For 14 crystals that contain nitrogen the table gives density and maximum zone-centre phonon frequency without LO shift, each value calculated at the MACE-MPA-0 level with MACE 0.3.16.

```
crystal           density (g/cm³)  max. phonon at Γ, no LO shift (cm⁻¹)
SnCN2 (R-3m)                3.933                                1962.0
Sc4InBN6 (P3m1)             3.991                                1077.1
Mg2SiGeN4 (Pc)              3.701                                 839.5
Si5PbN8 (R-3m)              5.656                                 827.4
Sc4BN5 (R-3m)               4.145                                 658.2
WMo7N8 (P-6m2)             10.106                                 622.1
InAlN2 (R-3m)               6.573                                 613.7
Sc2WN2O2 (P-6m2)            6.350                                 598.5
TaNb7N8 (Fmm2)              8.966                                 596.6
Sc5InN6 (Cmmm)              5.011                                 569.2
ZrTaNb5N7 (Cm)              8.760                                 554.5
HfTaNb4N6 (P3m1)           10.211                                 547.1
Zr3MoN2 (Imm2)              7.207                                 470.6
ZrV4N5 (R-3m)               6.519                                 464.2
```

SnCN2 comes out with the highest maximum zone-centre phonon frequency without LO shift in the table, 1962.0 cm⁻¹, while ZrV4N5 has the lowest, 464.2 cm⁻¹. Looking across the table, a higher maximum zone-centre phonon frequency without LO shift tends to come with a lower density. The tendency does not hold for every pair. WMo7N8 has the higher maximum zone-centre phonon frequency without LO shift (622.1 cm⁻¹ against 464.2 cm⁻¹ for ZrV4N5), yet its density of 10.106 g/cm³ is higher than that of ZrV4N5, at 6.519 g/cm³. We see the same kind of exception again with InAlN2 and Sc5InN6. Here InAlN2 has the higher maximum zone-centre phonon frequency without LO shift, 613.7 cm⁻¹ against 569.2 cm⁻¹ for Sc5InN6, so you might expect its density to follow, but the density of InAlN2 is higher, at 6.573 g/cm³ compared with 5.011 g/cm³. The maximum zone-centre phonon frequency without LO shift of WMo7N8 is 622.1 cm⁻¹ and that of InAlN2 is 613.7 cm⁻¹, about the same. Their densities, though, come out quite different: 10.106 g/cm³ and 6.573 g/cm³.